## Calculated mean nearest-neighbour distance and maximum atomic spin moment of films that contain germanium

Calculations with PBEsol in the unnamed plane-wave code gave the mean nearest-neighbour distance and maximum atomic spin moment shown here. The set covers 7 films that contain germanium.

<table>
<tr><th>crystal</th><th>crystal structure</th><th>film</th><th>mean nearest-neighbour distance (Å)</th><th>max. spin moment of an atom (μB)</th></tr>
<tr><td>GdYGe2(010)</td><td>Amm2</td><td>4.3 Å</td><td>2.726</td><td>7.049</td></tr>
<tr><td>MnPdGe(10-10)</td><td>P-62m</td><td>10.1 Å</td><td>2.536</td><td>3.527</td></tr>
<tr><td>Mn2CoIrGe2(11-20)</td><td>P-6m2</td><td>4.1 Å</td><td>2.482</td><td>2.923</td></tr>
<tr><td>TiMnRhGe(110)</td><td>F-43m</td><td>12.6 Å</td><td>2.518</td><td>2.804</td></tr>
<tr><td>HfFe6Ge6(10-11)</td><td>P6/mmm</td><td>3.8 Å</td><td>2.371</td><td>2.213</td></tr>
<tr><td>TiCoGe(10-10)</td><td>P-62m</td><td>15.8 Å</td><td>2.428</td><td>0.881</td></tr>
<tr><td>Co5Si3Ge2(100)</td><td>C2/m</td><td>17.9 Å</td><td>2.313</td><td>0.483</td></tr>
</table>

Top of the range in mean nearest-neighbour distance: GdYGe2(010), 2.726 Å. Bottom: Co5Si3Ge2(100), 2.313 Å. A larger mean nearest-neighbour distance usually goes with a larger maximum atomic spin moment in this table. Not all pairs follow the trend. TiMnRhGe(110) has a larger mean nearest-neighbour distance than Mn2CoIrGe2(11-20) (2.518 Å vs. 2.482 Å). Its maximum atomic spin moment is smaller, though: 2.804 μB vs. 2.923 μB.